Computed values of effective hole mass, transverse speed of sound, electronic permittivity and shear modulus for crystals that contain germanium

The following table contains the effective hole mass, transverse speed of sound, electronic permittivity and shear modulus of 7 crystals that contain germanium. All values are calculated, using PBE in the unnamed plane-wave code.

```
crystal     structure  hole mass (mₑ)  transverse speed of sound (km/s)  electronic relative permittivity  shear modulus (GPa)
Ge3SnF8            C2            1.57                              1.25                              2.89                 5.59
GeSnF4         C222_1            1.48                              1.26                              3.01                 6.04
GeSn3F8            C2            1.45                              1.24                              3.10                 6.29
Si5GeN8            Pm            1.11                              5.62                              4.42               111.07
LuNbSiGeO8      I-4m2            5.75                              3.84                              4.72                87.34
HfSi4GeN8          Pm            1.22                              3.60                              4.96                61.08
Zn4SiGe3N8         P1            1.17                              3.81                              5.66                77.52
```

- Of the crystals in the table, Si5GeN8 has the highest shear modulus (111.07 GPa) and Ge3SnF8 the lowest (5.59 GPa).
- A higher shear modulus generally goes together with a higher transverse speed of sound in this table.
- Comparing GeSn3F8 with Ge3SnF8 gives a counterexample. The shear modulus is higher for GeSn3F8 (6.29 GPa against 5.59 GPa), while the transverse speed of sound is lower (1.24 km/s against 1.25 km/s).
- Of the crystals in the table, 4 contain silicon. Their mean shear modulus is 84.25 GPa, while that of the other crystals is 5.97 GPa.